# Films that contain palladium and their calculated surface energy and mean nearest-neighbour distance

The table lists the surface energy and mean nearest-neighbour distance of 15 films that contain palladium, calculated with PBEsol in Quantum ESPRESSO.

```
crystal	crystal structure	film	surface energy (J/m²)	mean nearest-neighbour distance (Å)
Li4NiPdAs4(100)	C2/m	12.6 Å	0.3	2.5135
NiPd(10-10)	R-3m	4.6 Å	2.0	2.4283
Ba2PdO3(001)	Immm	19.8 Å	0.5	2.2448
Co6Pd(100)	C2/m	3.9 Å	3.0	2.3246
PdRuSi4(11-20)	R-3m	8.0 Å	1.4	2.4364
LiPd(110)	CsCl type	10.4 Å	1.2	2.5161
Ti2Pd(100)	I4/mmm	4.6 Å	2.4	2.6740
Zr2ZnPd(110)	P4/mmm	4.8 Å	1.8	2.8057
CaPd2Si2(100)	I4/mmm	6.2 Å	1.3	2.5148
CaPd2Ge2(100)	I4/mmm	6.4 Å	1.1	2.5672
PdSi(100)	Pnma	8.3 Å	1.8	2.4031
LaPd2Ge2(100)	I4/mmm	4.3 Å	1.3	2.5496
PdPtGe2(010)	Pmc2_1	18.4 Å	1.9	2.4695
PdSb2(001)	Pa-3	12.9 Å	0.7	2.6209
SrFePdGe2(100)	I-4m2	8.5 Å	1.2	2.5416
```

The highest surface energy in the table belongs to Co6Pd(100) (3.0 J/m²). The lowest belongs to Li4NiPdAs4(100) (0.3 J/m²). No clear relation between mean nearest-neighbour distance and surface energy is evident in this table.